The table below gives the volume per atom and density of 12 crystals of space group C2, as calculated with PET-MAD-S 1.6 in UPET 0.3.1. The mean atomic mass in the table was not calculated but follows from the formula of each crystal.

```
crystal        mean atomic mass (u)  volume per atom (Å³)  density (g/cm³)
AlCuAs2P2                      50.4                 19.23              4.4
Al3In2As5                      68.5                 24.93              4.6
Zn2Ga3InTe8                   105.4                 31.45              5.6
Zr2Hf3Ti2Si5                   79.5                 17.75              7.4
Ga5Sb2AsN2                     69.5                 19.19              6.0
SiGePb                        102.6                 27.02              6.3
AlIn4As3P2                     77.3                 26.09              4.9
TaNb3Ge2Se2                    95.4                 17.58              9.0
Na2AlInSi4O12                  24.6                 10.81              3.8
TiNbSi3Ge                      49.6                 14.62              5.6
Nb3WSi2                        86.5                 15.76              9.1
Zn4SiSn3P8                     55.8                 21.70              4.3
```

A tendency can be seen for the mean atomic mass to be higher where the density is higher. This does not hold for Zr2Hf3Ti2Si5 and Zn2Ga3InTe8. The density of Zr2Hf3Ti2Si5 is higher (7.4 g/cm³ against 5.6 g/cm³), but its mean atomic mass is lower, at 79.5 u against 105.4 u. Although the atoms of Zn2Ga3InTe8 are heavier, it is the less dense of the two because they take up more room, with a volume per atom of 31.45 Å³ against 17.75 Å³ for Zr2Hf3Ti2Si5. Density is the mean atomic mass divided by the volume per atom, so the larger volume outweighs the extra mass. A further exception is found for TiNbSi3Ge and Al3In2As5: TiNbSi3Ge has the higher density (5.6 g/cm³ against 4.6 g/cm³), yet its mean atomic mass is lower than that of Al3In2As5 (49.6 u against 68.5 u). That Al3In2As5 is less dense than TiNbSi3Ge, despite its heavier atoms, follows from the room they take up: 24.93 Å³ per atom, compared with 14.62 Å³. Density equals mean atomic mass divided by volume per atom, and the difference in volume is the larger effect here.